## Effective electron mass, volume per atom and density of crystals that contain indium

This table holds calculated effective electron mass, volume per atom and density for 18 crystals that contain indium. The calculations used PBE and were run in VASP. Mean atomic masses are given from the formula and are not calculation results.

| crystal | electron mass (mₑ) | volume per atom (Å³) | density (g/cm³) | mean atomic mass (u) |
|---|---|---|---|---|
| In2TeO (Ima2) | 0.367 | 30.860 | 5.021 | 93 |
| AlIn3P4 (P-43m) | 0.092 | 24.872 | 4.134 | 62 |
| GaInP2 (P3m1) | 0.070 | 23.619 | 4.332 | 62 |
| YInN2 (P4/nmm) | 0.286 | 13.957 | 6.893 | 58 |
| Al5In2As5P2 (R3m) | 0.083 | 24.315 | 3.908 | 57 |
| LuGa2InO6 (Cm) | 0.253 | 12.461 | 6.999 | 53 |
| Al2Ga2InAsP4 (Cm) | 0.115 | 22.405 | 3.758 | 51 |
| Y2ScInN4 (Cm) | 0.379 | 13.571 | 6.020 | 49 |
| ScIn3O6 (R32) | 0.257 | 12.960 | 6.219 | 49 |
| In2BN3 (P6_3mc) | 0.063 | 12.703 | 6.154 | 47 |
| YScGaInN4 (Pmm2) | 0.606 | 12.306 | 6.316 | 47 |
| RbInSiO4 (P6_3) | 0.474 | 17.972 | 3.859 | 42 |
| AlInCu2O4 (P-31m) | 0.534 | 12.137 | 5.693 | 42 |
| AlInCu2O4 (P-3m1) | 0.525 | 12.222 | 5.653 | 42 |
| Sc2Ga3InN6 (Amm2) | 0.129 | 11.045 | 6.239 | 41 |
| Al5InWO12 (P1) | 2.922 | 9.954 | 5.493 | 33 |
| Al3InO6 (Cm) | 0.337 | 10.702 | 4.527 | 29 |
| Li7InO4 (C2/m) | 0.654 | 13.163 | 2.391 | 19 |

Of all crystals listed, In2TeO has the largest volume per atom (30.860 Å³) and Al5InWO12 the smallest (9.954 Å³). In most cases, the crystal with the larger volume per atom also has the higher mean atomic mass. RbInSiO4 and LuGa2InO6 go against this tendency. RbInSiO4 has the larger volume per atom of the two (17.972 Å³ against 12.461 Å³). Yet its mean atomic mass is lower: 42 u against 53 u. Li7InO4 is another exception. It has the larger volume per atom (13.163 Å³ against 12.137 Å³ for AlInCu2O4 (P-31m)), but its mean atomic mass is lower: 19 u against 42 u. The 4 crystals that contain phosphorus have a mean volume per atom of 23.803 Å³. The others have a mean of 14.001 Å³. Whether every crystal here can be made is not shown by these calculations. Some are known only on paper.